Elastic constant C12, elastic constant C13 and maximum zone-centre phonon frequency without LO shift for a set of crystals that contain titanium

Listed below are the elastic constant C12, elastic constant C13 and maximum zone-centre phonon frequency without LO shift of 9 crystals that contain titanium. None of the values is taken from experiment: each was calculated with PET-OMat-S, with UPET used for the runs.

| crystal | C12 (GPa) | C13 (GPa) | max. phonon at Γ, no LO shift (cm⁻¹) |
|---|---|---|---|
| Li3Ti2Ir3B (R3m) | 101.96 | 78.33 | 699 |
| TiCrSb (P-62m) | 116.55 | 81.67 | 281 |
| TiVHg (I4mm) | 57.16 | 90.65 | 261 |
| TiSiC2 (R3m) | 99.17 | 92.90 | 733 |
| MgTi2CoO6 (R3) | 142.31 | 94.48 | 679 |
| TiCrN2 (P3m1) | 164.94 | 146.41 | 564 |
| TiRu2BiO6 (R3) | 173.47 | 172.73 | 571 |
| TiRuO3 (R3c) | 260.11 | 218.85 | 617 |
| Ti4MoN5 (R-3m) | 175.19 | 224.03 | 562 |

A tendency can be seen in the table: where the elastic constant C13 is higher, the elastic constant C12 is usually higher too. An exception to this is found in TiVHg and Li3Ti2Ir3B. The elastic constant C13 of TiVHg is higher (90.65 GPa against 78.33 GPa), yet its elastic constant C12 is lower, at 57.16 GPa compared with 101.96 GPa. Of the crystals listed, Ti4MoN5 has the highest elastic constant C13 (224.03 GPa), while Li3Ti2Ir3B has the lowest elastic constant C13 (78.33 GPa). These calculations say nothing about whether each crystal can be made. Some of the crystals considered exist only on paper.